### The elastic constant C11, elastic constant C44, longitudinal speed of sound and elastic constant C12 of crystals that contain gallium

For 18 crystals that contain gallium we tabulate the elastic constant C11, elastic constant C44, longitudinal speed of sound and elastic constant C12. These are computed results, obtained with SevenNet-0 using SevenNet.

| crystal | structure | C11 (GPa) | C44 (GPa) | longitudinal speed of sound (km/s) | C12 (GPa) |
|---|---|---|---|---|---|
| Li6Ga5Cd | P3m1 | 45.5 | 3.6 | 3.041 | 31.9 |
| GaAuTeSe | R3m | 69.0 | 5.4 | 2.862 | 49.2 |
| Ga2GeSe | I-42d | 50.9 | 13.1 | 3.280 | 33.8 |
| AlGaInSb3 | P3m1 | 59.6 | 13.6 | 3.477 | 32.2 |
| Al2Ga5Sb4As3 | R3m | 74.5 | 17.4 | 3.871 | 34.2 |
| GaRu3 | Cu3Au type | 275.1 | 18.9 | 5.004 | 244.2 |
| LaLuGa2O6 | P4/mmm | 284.1 | 19.9 | 5.570 | 142.8 |
| GaIn4AsP4 | R3m | 90.3 | 20.0 | 4.269 | 37.7 |
| Ga2SbP | P-4m2 | 80.5 | 21.5 | 4.035 | 33.9 |
| Ga5InAs6 | R3 | 86.1 | 21.9 | 4.117 | 39.7 |
| Al2Ga4AsN5 | P3m1 | 224.2 | 23.0 | 5.742 | 100.7 |
| GaInAs2 | I-42d | 71.4 | 24.9 | 3.805 | 36.5 |
| Mg2GaAgS4 | I-42m | 69.0 | 25.7 | 4.916 | 46.2 |
| GaP | zinc blende | 100.2 | 32.1 | 5.188 | 56.6 |
| Zn2AlGa3O8 | R-3m | 285.3 | 60.2 | 6.857 | 126.5 |
| GaMo4P2C | P-3m1 | 286.2 | 61.7 | 6.316 | 204.1 |
| ScGa3O6 | R3 | 319.4 | 64.0 | 7.211 | 162.9 |
| Sc2Al3GaIn2O12 | R3 | 320.5 | 71.1 | 7.226 | 148.9 |

The longitudinal speed of sound and the elastic constant C11 tend to rise together: a higher longitudinal speed of sound mostly goes with a higher elastic constant C11. Compare Mg2GaAgS4 with Ga2SbP. The longitudinal speed of sound is 4.916 km/s for Mg2GaAgS4 and 4.035 km/s for Ga2SbP, so Mg2GaAgS4 has the higher longitudinal speed of sound, but its elastic constant C11 is lower: 69.0 GPa against 80.5 GPa. The highest longitudinal speed of sound in the table belongs to Sc2Al3GaIn2O12, at 7.226 km/s, and the lowest to GaAuTeSe, at 2.862 km/s.

Some of these crystals exist only on paper, and calculations of this kind do not show whether all of them can be made.